## Table of band gaps for crystals that contain oxygen

The values below are calculated, not measured. They give the band gaps of 19 crystals that contain oxygen, from optB88-vdW runs in VASP. The structures used here come from an earlier relaxation with PBE+D3(BJ). Note one point about the mean atomic mass. It is taken from the formula, not calculated.

| crystal | mean atomic mass (u) | band gap (eV) |
|---|---|---|
| CuSnO2 (P4mm) | 53.6 | 0.00 |
| ZnO (rock salt) | 40.7 | 0.97 |
| Sr2CaCu2Bi2O8 (I4/mmm) | 59.2 | 0.00 |
| Se3O4 (Pmmm) | 43.0 | 0.00 |
| Bi4S3O3 (C2) | 98.0 | 0.60 |
| Hg2IO (C2/c) | 136.0 | 0.83 |
| BiIO (P4/nmm) | 117.3 | 1.57 |
| CoO2 (CdI2 type) | 30.3 | 0.00 |
| HgO (Pnma) | 108.3 | 1.11 |
| S3O4 (Pmmm) | 22.9 | 0.00 |
| Bi2S2O (P4/nmm) | 99.6 | 0.91 |
| SI2O6 (C2/c) | 42.4 | 1.85 |
| P4S3O3 (C2) | 26.8 | 2.10 |
| Sb4TeSeO4 (C2/m) | 75.8 | 0.00 |
| SiCO4 (Cmmm) | 17.3 | 2.05 |
| Y4TeSeO4 (C2/m) | 62.6 | 1.51 |
| LiH3CO3 (Pna2_1) | 8.7 | 5.24 |
| SnO (Pmn2_1) | 67.4 | 1.36 |
| ZnSnO2 (P4mm) | 54.0 | 1.52 |

No clear pattern connects the band gap with the mean atomic mass in this table. Keep in mind that these calculations do not show whether every crystal can be made. Some exist only on paper.